### Calculated band gap and layer spacing of sheets that contain molybdenum

Calculated values of band gap and layer spacing are given below for 9 sheets that contain molybdenum. All were obtained with LDA using CP2K.

\begin{tabular}{lrrr}
\hline
crystal & form & band gap (eV) & layer spacing (Å) \\
\hline
MoSe2 & turned 180°, Se over a hollow & 1.2 & 6.50 \\
MoS2 & parallel, S over a hollow & 1.1 & 5.93 \\
Mo2TeSe3 & 2 layers & 0.9 & 6.59 \\
MoTe2 & 4 layers & 0.7 & 6.96 \\
Mo4Te2SeS5 & 2 layers & 0.6 & 6.48 \\
VMoS4 & 2 layers & 0.0 & 5.84 \\
MoSeS & 4 layers & 0.0 & 6.12 \\
MoSO & 2 layers & 0.0 & 7.74 \\
MoTeS & 4 layers & 0.0 & 6.44 \\
\hline
\end{tabular}

Within this set of crystals, the band gap shows no evident dependence on the layer spacing. Of all entries, the layer spacing is largest for MoSO (7.74 Å) and smallest for VMoS4 (5.84 Å). The band gap is 0.6 eV for Mo4Te2SeS5 and 0.0 eV for MoTeS, a clear difference, even though the layer spacing is almost the same (6.48 Å and 6.44 Å).